### Computed change in volume per atom and distance to the site's neighbours of point defects in crystals that contain magnesium

The table covers 12 point defects in crystals that contain magnesium. Their change in volume per atom and distance to the site's neighbours were not measured but calculated, using PBEsol as implemented in GPAW 26.7.0.

| crystal | crystal structure | defect | change in volume (%) | mean distance to neighbours (Å) |
|---|---|---|---|---|
| Li11Mg | P-6m2 | Zn-doped, cell of 48 atoms | -2.0 | 2.980 |
| MgSnN2 | R3m | S-doped, cell of 28 atoms | 4.1 | 2.417 |
| MgZn2Cd3O6 | P3m1 | 25% Cu | -0.4 | 1.990 |
| MgS | NiAs type | Ag-doped, cell of 36 atoms | 0.3 | 2.644 |
| MgPb2Te2Se | P3m1 | Tl-doped, cell of 24 atoms | -0.5 | 3.197 |
| MgPb2 | P-6m2 | 25% Au | -1.3 | 3.215 |
| Mg3FeS8 | R-3 | 6.25% N | -3.5 | 1.729 |
| MgCdTeS | R3m | Cu-doped, cell of 28 atoms | -2.9 | 2.410 |
| MgTe | I4/mmm | Ag-doped, +1.5% biaxial strain in the (001) plane, cell of 32 atoms | -0.2 | 2.977 |
| Mg | hcp | 6.25% Si | -3.4 | 3.077 |
| MgPb7S8 | P2/m | 7.14% Ga | -2.3 | 2.734 |
| Mg4TeSeS2 | P3m1 | 12.5% As, −2% biaxial strain in the (0001) plane | 0.8 | 2.525 |

The table showed no evident trend linking the distance to the site's neighbours to the change in volume per atom. Although S-doped MgSnN2 and Cu-doped MgCdTeS were close in distance to the site's neighbours, at 2.417 Å and 2.410 Å, their changes in volume per atom of 4.1 % and -2.9 % were clearly apart.